The table below lists the minimum optical phonon frequency, density of states near the Fermi level, volume per atom and Fermi velocity of 6 crystals that contain niobium. I calculated all values with optB86b-vdW in VASP.

<table>
<tr><th>crystal</th><th>min. optical phonon at Γ (cm⁻¹)</th><th>DOS within 0.2 eV of the Fermi level (states/eV per atom)</th><th>volume per atom (Å³)</th><th>mean Fermi velocity (×10⁵ m/s)</th></tr>
<tr><td>NbTe2 (CdI2 type)</td><td>109</td><td>0.7</td><td>26.43</td><td>4.36</td></tr>
<tr><td>NbGa2 (P6/mmm)</td><td>77</td><td>0.5</td><td>15.93</td><td>4.46</td></tr>
<tr><td>NbPt2 (I4/mmm)</td><td>110</td><td>0.5</td><td>16.24</td><td>4.64</td></tr>
<tr><td>NbAu2 (P6/mmm)</td><td>55</td><td>0.3</td><td>17.18</td><td>6.03</td></tr>
<tr><td>NbB2 (P6/mmm)</td><td>420</td><td>0.4</td><td>9.23</td><td>8.01</td></tr>
<tr><td>TaNbC2 (P4/mmm)</td><td>177</td><td>0.3</td><td>11.25</td><td>8.48</td></tr>
</table>

If I sort the table by minimum optical phonon frequency, NbB2 comes out on top at 420 cm⁻¹ and NbAu2 at the bottom at 55 cm⁻¹. Crystals with a larger volume per atom mostly turn out to have a lower minimum optical phonon frequency. The tendency does not hold for NbTe2 compared with NbGa2. Although the volume per atom of NbTe2 is larger (26.43 Å³ against 15.93 Å³), its minimum optical phonon frequency, 109 cm⁻¹, is higher than the 77 cm⁻¹ of NbGa2.